The following table gathers calculated values of the gap between filled and empty levels, defect formation energy and maximum shift of a host atom for 15 point defects in crystals that contain oxygen. All of them come from r2SCAN calculations carried out in the unnamed code.

| crystal | crystal structure | defect | gap between filled and empty levels (eV) | defect formation energy (eV) | max. shift of a host atom (Å) |
|---|---|---|---|---|---|
| MgZnSiO4 | Imma | O interstitial, cell of 29 atoms | 3.808 | 1.7 | 1.12 |
| LiNbO3 | R3c | O interstitial, cell of 41 atoms | 3.308 | 1.8 | 0.72 |
| AlGa2InO6 | R3 | O interstitial, cell of 41 atoms | 2.920 | 2.5 | 0.67 |
| MgZnO2 | R3m | O vacancy (next to 1 Mg and 3 Zn), cell of 27 atoms | 2.552 | 4.6 | 0.21 |
| GaInCu2O4 | Pmma | O vacancy (next to 1 Cu, 2 Ga and 1 In), cell of 31 atoms | 1.208 | 4.0 | 0.80 |
| W4S3O5 | – | O vacancy (site 4 of 4), sheet, cell of 35 atoms | 0.984 | 4.5 | 0.06 |
| InHO2 | Pmn2_1 | F interstitial, cell of 33 atoms | 0.825 | 1.0 | 0.50 |
| AgAuO | Cmme | Ag-on-Au antisite, cell of 24 atoms | 0.736 | -0.1 | 0.05 |
| PbSb2S3O3 | Cm | Sb vacancy, cell of 26 atoms | 0.552 | 4.4 | 1.64 |
| LaBi2IO4 | P4/mmm | Xe interstitial, cell of 33 atoms | 0.267 | 6.5 | 2.25 |
| Ba3MgTaNbO9 | P3m1 | Ba interstitial, cell of 31 atoms | 0.197 | 8.4 | 1.61 |
| BaAg2O2 | I4_1/amd | Ba vacancy, cell of 29 atoms | 0.037 | 6.9 | 0.48 |
| MoO3 | P2_1/c | H interstitial, cell of 33 atoms | 0.000 | -0.6 | 0.30 |
| MgZn2O3 | P3m1 | H interstitial, cell of 37 atoms | 0.000 | 1.7 | 0.79 |
| ZnGeO3 | R-3 | Zn vacancy, cell of 39 atoms | 0.000 | 6.7 | 0.19 |

In this table, the defect formation energy and the gap between filled and empty levels show no clear relation to each other. All defects considered here are neutral. Their energies are given for atoms exchanged with the pure elements.